The table lists density and mean nearest-neighbour distance for 8 crystals of four elements, calculated with PET-OMAD-S in UPET. The mean atomic mass is derived from the formula alone.

| crystal | structure | density (g/cm³) | mean nearest-neighbour distance (Å) | mean atomic mass (u) |
|---|---|---|---|---|
| CsCSN | Pnma | 3.1 | 1.78 | 48 |
| SiGeN2O | P2_1 | 3.7 | 1.70 | 29 |
| AlGa2PN2 | I-4m2 | 4.6 | 2.02 | 38 |
| Zn2Cd3HgS6 | Cm | 5.2 | 2.41 | 72 |
| Zn2SiGeN4 | Pc | 5.5 | 1.85 | 36 |
| Si3Ge2PbC2 | P3m1 | 5.9 | 2.16 | 58 |
| TiVMnFe | P4mm | 7.3 | 2.47 | 52 |
| La3Mo2N3O4 | I-4m2 | 7.3 | 2.13 | 60 |

As mean atomic mass rises, mean nearest-neighbour distance mostly rises too. La3Mo2N3O4 and TiVMnFe break the pattern. The mean atomic mass of La3Mo2N3O4 is higher (60 u against 52 u), but its mean nearest-neighbour distance is smaller (2.13 Å against 2.47 Å).

Whether each of these crystals can be made is not shown by such calculations, and some are known only on paper.